## Effective electron mass and band gap for a set of crystals of space group Pmm2

Given below are effective electron mass and band gap of 7 crystals of space group Pmm2, as calculated with rSCAN using VASP. A separate r2SCAN relaxation preceded these calculations. The mean atomic mass is given by the chemical formula alone and was not calculated.

```
crystal,mean atomic mass (u),electron mass (mₑ),band gap (eV)
Sr2ZrTiO6,41.0,1.9,2.82
BaSrZrTiO6,46.0,2.2,2.76
Sr2HfTiO6,49.8,1.4,2.66
TaNbO5,50.6,0.7,2.38
TaNbS5,62.0,1.0,1.08
ZrHfPb2O6,78.0,0.3,2.64
TaNbSe5,95.5,0.9,0.76
```

- The band gap ranges from 0.76 eV for TaNbSe5 to 2.82 eV for Sr2ZrTiO6.
- A tendency is seen: as the band gap rises, the mean atomic mass mostly falls.
- Compare ZrHfPb2O6 (band gap 2.64 eV, mean atomic mass 78.0 u) with TaNbO5 (band gap 2.38 eV, mean atomic mass 50.6 u). ZrHfPb2O6 has the larger band gap, yet the higher mean atomic mass.
- With almost equal band gap, 2.66 eV for Sr2HfTiO6 and 2.64 eV for ZrHfPb2O6, the two still differ clearly in mean atomic mass (49.8 u and 78.0 u).
- Averaged over the 3 crystals that contain niobium, the band gap is 1.41 eV. Over the remaining crystals it is 2.72 eV.